Here are 16 point defects in crystals that contain barium, each with its defect formation energy, maximum shift of a host atom and outward shift of the neighbours. The numbers come from calculations with SevenNet-l3i5, run in SevenNet.

```
crystal,crystal structure,defect,defect formation energy (eV),max. shift of a host atom (Å),mean outward shift of neighbours (Å)
BaO,rock salt,"O vacancy, cell of 31 atoms",-0.2,0.14,0.1
BaSrTa2O6,P4/mmm,"Ta vacancy, cell of 29 atoms",0.1,0.40,0.2
Ba3NaN,P6_3/mmc,"N vacancy, cell of 29 atoms",1.6,0.35,0.3
BaMg4Si3,P4/mmm,"Ba vacancy, cell of 31 atoms",2.3,0.12,0.0
Ba2ZrHfO6,P4/mmm,"Hf-on-Ba antisite, cell of 30 atoms",4.3,0.31,0.0
BaAg2SnSe4,I222,"Ba vacancy, cell of 31 atoms",5.0,0.28,0.1
BaSrNb2O6,Fm-3m,"O vacancy, cell of 29 atoms",5.8,0.05,0.0
Ba2TiTaO6,P4/mmm,"O vacancy (next to 1 Ta and 1 Ti), cell of 29 atoms",6.2,0.05,0.0
Ba3HfTi2O9,Cmm2,"O vacancy (next to 2 Hf), cell of 29 atoms",6.5,0.08,0.1
Ba2ScTaO6,P4/mmm,"Ba vacancy, cell of 29 atoms",7.6,0.12,0.1
BaSrMgTeO6,F-43m,"Mg vacancy, cell of 39 atoms",7.7,0.16,0.1
BaSrHfTiO6,F-43m,"Ba vacancy, cell of 39 atoms",8.0,0.08,0.1
BaTiO3,P4mm,"Ba vacancy, cell of 29 atoms",8.5,0.10,0.0
BaSrF4,Pmn2_1,"Sr vacancy, cell of 23 atoms",12.4,0.43,0.3
BaSrTi2O6,R3m,"Ti vacancy (site 1 of 2), cell of 39 atoms",14.2,0.19,0.1
BaZrO3,cubic perovskite,"Zr vacancy, cell of 39 atoms",15.6,0.19,0.1
```

Crystals that contain oxygen number 12 here. They have a mean maximum shift of a host atom of 0.16 Å, while the others have one of 0.29 Å. As a rule, the outward shift of the neighbours is larger where the maximum shift of a host atom is larger. The Hf-on-Ba antisite in Ba2ZrHfO6 and the O vacancy in Ba3HfTi2O9 break the pattern. The maximum shift of a host atom of the Hf-on-Ba antisite in Ba2ZrHfO6, 0.31 Å, is larger than the 0.08 Å of the O vacancy in Ba3HfTi2O9. Even so, its outward shift of the neighbours is smaller: 0.0 Å against 0.1 Å. The defects are all neutral. Their energies are given for atoms exchanged with the pure elements.